The table lists 10 crystals with the zinc-blende structure together with their elastic constant C11 and Debye temperature. All values were calculated with AM05 in SIESTA 5.4.2.

| crystal | C11 (GPa) | elastic Debye temperature (K) |
|---|---|---|
| AlP | 126 | 537.04 |
| InN | 157 | 358.36 |
| InSb | 61 | 198.50 |
| InP | 92 | 296.44 |
| InAs | 77 | 238.48 |
| CuBr | 57 | 173.12 |
| AgBr | 35 | 97.45 |
| BP | 333 | 1051.33 |
| HgS | 85 | 183.01 |
| GaP | 135 | 438.51 |

The Debye temperature is highest for BP (1051.33 K) and lowest for AgBr (97.45 K). Most crystals with a higher elastic constant C11 also have a higher Debye temperature. This is a tendency, not a strict rule. InN and AlP go against this tendency. InN has the higher elastic constant C11 of the two (157 GPa and 126 GPa), but its Debye temperature of 358.36 K is lower than that of AlP, which is 537.04 K.